Listed in the table are the surface energy, work function and mean nearest-neighbour distance of 8 films with (010) faces that contain nitrogen, computed with PBEsol using the Quantum ESPRESSO 7.5 code.

| crystal | crystal structure | film | surface energy (J/m²) | work function (eV) | mean nearest-neighbour distance (Å) |
|---|---|---|---|---|---|
| SrVN2(010) | P2_1/c | 7.3 Å | 1.5 | 2.97 | 1.945 |
| Ti3CN2(010) | Immm | 6.3 Å | 1.6 | 3.21 | 2.058 |
| Nb3V2N5(010) | Amm2 | 7.1 Å | 3.4 | 4.07 | 2.075 |
| ZrTi2N3(010) | Immm | 6.5 Å | 1.5 | 2.73 | 2.087 |
| ZrTiN2(010) | C2/m | 14.0 Å | 2.7 | 2.84 | 2.095 |
| Y2Sc2AlPN4(010) | Imm2 | 6.8 Å | 1.2 | 3.10 | 2.160 |
| Zr2HfCN2(010) | Imm2 | 9.1 Å | 1.7 | 2.56 | 2.194 |
| Zr4HfN5(010) | Immm | 4.5 Å | 1.7 | 2.77 | 2.206 |

If you compare the surface energy with the mean nearest-neighbour distance crystal by crystal, no clear trend appears. ZrTi2N3(010) and ZrTiN2(010) have nearly the same mean nearest-neighbour distance, 2.087 Å and 2.095 Å, but clearly different values of surface energy: 1.5 J/m² and 2.7 J/m². The surface energy is highest for Nb3V2N5(010) (3.4 J/m²) and lowest for Y2Sc2AlPN4(010) (1.2 J/m²).